## Reading a table of crystals that contain selenium: effective hole mass and mean nearest-neighbour distance

We begin with a table of 10 crystals that contain selenium, giving the effective hole mass and mean nearest-neighbour distance of each as calculated with PBEsol in the program CP2K.

| crystal | hole mass (mₑ) | mean nearest-neighbour distance (Å) |
|---|---|---|
| Ti3SnSe8 (P-4) | 1.24 | 2.42 |
| ZnCdSi2Se6 (R3) | 0.85 | 2.44 |
| Cd3Te2Se (Imm2) | 0.11 | 2.72 |
| MgZn3Se4 (P3m1) | 0.27 | 2.47 |
| TeSeO6 (R-3) | 2.54 | 1.85 |
| CsLuSeS (P2/m) | 0.40 | 2.92 |
| Cd2PbTe2Se (Cm) | 0.56 | 2.80 |
| CaSe (rock salt) | 0.37 | 2.95 |
| ZnCd3TeSe2S (Cm) | 0.15 | 2.51 |
| Li2ZnSiSe2S2 (C2) | 1.10 | 2.28 |

- Crystals with a larger effective hole mass tend, on the whole, to have a smaller mean nearest-neighbour distance.
- Compare CsLuSeS with ZnCd3TeSe2S: CsLuSeS has the larger effective hole mass, 0.40 mₑ as against 0.15 mₑ, and yet its mean nearest-neighbour distance (2.92 Å) is larger than that of ZnCd3TeSe2S (2.51 Å).
- No crystal in the table exceeds the mean nearest-neighbour distance of CaSe, which is 2.95 Å, and none falls below that of TeSeO6, which is 1.85 Å.